**Results for crystals that contain copper: band gaps**

We calculate band gaps for 18 crystals that contain copper with LDA, running SIESTA 5.4.2, and list the results below. Before these calculations, another method, HSE06, relaxes the crystal structures. Mean atomic mass needs no calculation. The formula fixes it.

```
crystal               band gap (eV)  mean atomic mass (u)
Ga6Cu2AsP3Te4 (Fmm2)          0.205                    76
Cu2HgGeS4 (I-42m)             0.209                    66
YCu3Bi2O6 (C2/m)              1.648                    66
GaCd2CuS4 (I-42m)             0.694                    61
AlGaCu2Te4 (Pc)               0.513                    92
CuScO2 (R-3m)                 2.313                    35
Y2Cu3BiO6 (C2/m)              2.377                    56
YCuO2 (R-3m)                  2.663                    46
SrCu2SiS4 (I-42m)             1.527                    46
Cu2GeS3 (Cc)                  0.384                    49
AlCu2BS4 (I-4)                1.921                    37
Cu4SiGeS6 (P1)                0.762                    46
Ga3CuP2Te2 (P-4m2)            0.272                    74
AlGaCu2Te4 (I-4)              0.648                    92
Sc2CuAgO4 (P2/m)              2.150                    41
CuBiO2 (R-3m)                 0.446                    76
GaCuTe2 (I-42d)               0.276                    97
CuCSN (P6_3mc)                2.224                    30
```

The table shows the mean atomic mass mostly running against the band gap: larger band gap, lower mean atomic mass. Compare AlGaCu2Te4 (Pc) with Cu2HgGeS4: the band gap of AlGaCu2Te4 (Pc) is larger (0.513 eV against 0.209 eV), and still its mean atomic mass is higher, at 92 u against 66 u. Among these crystals, YCuO2 shows the largest band gap (2.663 eV), while Ga6Cu2AsP3Te4 shows the smallest (0.205 eV).